Listed below are the electron affinity and minimum direct gap of 11 films that contain selenium. All values are calculated, with PW91 as the method and GPAW as the program. Prior to these calculations, the crystal structures had been relaxed with PBEsol.

| crystal | crystal structure | film | electron affinity (eV) | minimum direct gap (eV) |
|---|---|---|---|---|
| ZnCdHgSe3(11-20) | P3m1 | 8.4 Å | 4.4 | 1.2 |
| Zn6Te5Se(100) | C2 | 19.1 Å | 3.7 | 1.5 |
| ZnHgSeS(11-20) | P3m1 | 4.0 Å | 3.6 | 2.3 |
| PbSe(001) | rock salt | 12.2 Å | 3.5 | 0.9 |
| Be3Te2Se(110) | – | 12 Å, Se at the surface | 3.6 | 2.1 |
| Ti4SeO7(100) | – | 12 Å, Se at the surface | 5.4 | 1.3 |
| Ti2SeO3(001) | – | 9 Å, Se at the surface | 5.0 | 1.9 |
| Te3Se2O10(001) | – | 9 Å, Se at the surface | 3.8 | 2.6 |
| Bi2SeO2(101) | I4/mmm | 7.4 Å | 2.8 | 1.8 |
| Pb2SeS(110) | P4/mmm | 9.0 Å | 3.7 | 0.6 |
| Zn2SeS(11-20) | R3m | 5.8 Å | 3.7 | 2.2 |

The minimum direct gap ranges from 0.6 eV for Pb2SeS(110) to 2.6 eV for Te3Se2O10(001). For these crystals, electron affinity and minimum direct gap appear to vary independently of each other. A distinction can be drawn between the 3 crystals that contain tellurium, with a mean minimum direct gap of 2.1 eV, and the rest, with 1.5 eV.